## Table of formation energy and effective hole mass for crystals that contain hafnium

Calculated values, PBE+D3(BJ) in GPAW: formation energy and effective hole mass for 14 crystals that contain hafnium, one row per crystal.

```
crystal      structure  formation energy (eV/atom)  hole mass (mₑ)
Hf4SeS7           P3m1                     -1.6550           0.302
HfSn2S6            R-3                     -0.8673           0.544
Hf2SnS6          P-3m1                     -1.3195           0.720
Hf3SnS8           P2/m                     -1.3880           0.639
Hf2Se3S          P-3m1                     -1.4262           0.432
ZrHfGe2O8         Pmm2                     -2.3675           1.436
HfPt2S6          P-31m                     -0.7776           0.633
Hf2TiS6           C2/m                     -1.5943           0.557
Zr2Hf2Se3S5         Cm                     -1.5604           0.328
HfTiI8              P2                     -1.1624           0.567
ZrHf2TiS8         P2/m                     -1.6138           0.564
ZrHf3S8           P2/m                     -1.6994           0.644
ZrHfS4          P2_1/m                     -1.6962           0.638
HfSn4S10         P-3m1                     -0.7843           1.018
```

The formation energy of HfPt2S6, -0.7776 eV/atom, is the highest formation energy here, while that of ZrHfGe2O8, -2.3675 eV/atom, is the lowest formation energy. In these crystals the formation energy and the effective hole mass look unrelated. I split the table: the 5 crystals that contain zirconium average -1.7875 eV/atom in formation energy, the remaining ones -1.2194 eV/atom.